### Crystals of three elements: density and volume per atom

What follows is a table of density and volume per atom for 9 crystals of three elements, computed with SevenNet-0 in SevenNet. Mean atomic mass in the table comes from the formula, not from the calculations.

```
crystal   structure  density (g/cm³)  mean atomic mass (u)  volume per atom (Å³)
Cr2CoO4      spinel            4.946                  32.4                 10.88
LaSO           Cmce            5.270                  62.3                 19.64
CuPdSn2        Pnnm            8.427                 101.8                 20.07
Nb2Pb4O9      P-3m1            7.742                  77.2                 16.57
Al2CoPt     Heusler            9.809                  77.0                 13.03
MgSnO2         P3m1            4.641                  43.8                 15.66
Ag4Br3Cl      Pm-3m            5.998                  88.3                 24.45
LuAuGe       P6_3mc           12.073                 148.2                 20.38
SiCO4          P2_1            2.598                  17.3                 11.09
```

By and large, the volume per atom is larger for crystals whose mean atomic mass is higher. Cr2CoO4 goes against this: its mean atomic mass is higher than that of SiCO4 (32.4 u against 17.3 u), yet its volume per atom is smaller, 10.88 Å³ against 11.09 Å³.

Averaged over the 5 crystals that contain oxygen, the volume per atom is 14.77 Å³, compared with 19.48 Å³ for the rest. For Cr2CoO4 the volume per atom is 10.88 Å³, the smallest in the set, whereas Ag4Br3Cl reaches 24.45 Å³, the largest.